**Crystals that contain gold and their volume per atom, density, Fermi velocity and density of states near the Fermi level**

For 9 crystals that contain gold, the volume per atom, density, Fermi velocity and density of states near the Fermi level were obtained from BEEF-vdW calculations carried out with VASP 6.6.1, and the results are collected in the following table.

| crystal | volume per atom (Å³) | density (g/cm³) | mean Fermi velocity (×10⁵ m/s) | DOS within 0.2 eV of the Fermi level (states/eV per atom) |
|---|---|---|---|---|
| NbAu2 (I4/mmm) | 18.12 | 14.875 | 3.295 | 0.80 |
| AuPd (CsCl type) | 17.25 | 14.601 | 4.087 | 0.79 |
| YAu2 (I4/mmm) | 21.75 | 12.287 | 6.348 | 0.39 |
| HfAu2 (I4/mmm) | 18.98 | 16.691 | 2.914 | 0.56 |
| AuPt (CsCl type) | 17.27 | 18.844 | 3.951 | 0.89 |
| NiAu (CsCl type) | 14.70 | 14.437 | 2.067 | 1.59 |
| Au3Pt (Cu3Au type) | 17.88 | 18.250 | 6.766 | 0.47 |
| AuPd3 (I4/mmm) | 16.45 | 13.029 | 2.148 | 1.72 |
| AuPt3 (I4/mmm) | 16.53 | 19.641 | 2.832 | 1.49 |

A larger volume per atom is usually accompanied by a lower density of states near the Fermi level in this table. Not every pair follows the trend. NbAu2, whose volume per atom is larger than that of AuPd (18.12 Å³ versus 17.25 Å³), has a density of states near the Fermi level of 0.80 states/eV per atom, which is higher than the 0.79 states/eV per atom found for AuPd. The density of states near the Fermi level ranges from 0.39 states/eV per atom for YAu2 to 1.72 states/eV per atom for AuPd3.